Below are 10 crystals that contain gold, each with its volume per atom and formation energy as calculated with PBEsol in VASP 6.6.1.

| crystal | volume per atom (Å³) | formation energy (eV/atom) |
|---|---|---|
| Au2Pd2SnSb (Pmm2) | 20.9 | -0.0250 |
| CdAuGe8 (Cmmm) | 20.5 | 0.1659 |
| CoCu2Au3Sn6 (P-3m1) | 20.0 | -0.1372 |
| Mn2NiAuSb2 (P-62m) | 17.8 | 0.1870 |
| InAgAu4 (R3) | 17.5 | -0.1040 |
| CoAuSi2As2 (R3m) | 16.5 | -0.0205 |
| Au2ClO3 (R-3m) | 16.1 | 0.0522 |
| ScZn2Au (Heusler) | 15.8 | -0.4881 |
| Co3Au3Sn2 (Pmm2) | 15.7 | 0.1527 |
| AuIr (CsCl type) | 15.5 | 0.6102 |

The volume per atom ranges from 15.5 Å³ for AuIr to 20.9 Å³ for Au2Pd2SnSb. We find no clear link between the volume per atom and the formation energy in this set. For Co3Au3Sn2 and AuIr, the formation energy differs clearly (0.1527 eV/atom and 0.6102 eV/atom), although the volume per atom is nearly the same (15.7 Å³ and 15.5 Å³).

These results do not establish that every crystal listed can be synthesised. Some are known only as calculated structures.